Crystals that contain tantalum compared by density and effective hole mass

Below are the density and effective hole mass of 10 crystals that contain tantalum. They come from PBEsol calculations in VASP.

| crystal | structure | density (g/cm³) | hole mass (mₑ) |
|---|---|---|---|
| Li2TaNbSe6 | R3 | 5.886 | 0.5 |
| Ba2TaAlO6 | Fm-3m | 7.602 | 1.1 |
| BaSrTaAlO6 | F-43m | 7.226 | 1.1 |
| TaVP2O10 | Amm2 | 4.126 | 1.3 |
| ScTaVAlO8 | I-4 | 5.986 | 1.5 |
| RbLiTa2O6 | R3m | 7.166 | 1.5 |
| K4TaAlCl12 | R-3m | 2.705 | 2.0 |
| La2YTaO7 | Cmmm | 6.899 | 2.1 |
| CaTa2O6 | P4_2/mnm | 7.320 | 2.5 |
| YTaSiGeO8 | I-4m2 | 6.031 | 2.5 |

The density does not follow the effective hole mass in any clear way here. The density ranges from 2.705 g/cm³ for K4TaAlCl12 to 7.602 g/cm³ for Ba2TaAlO6.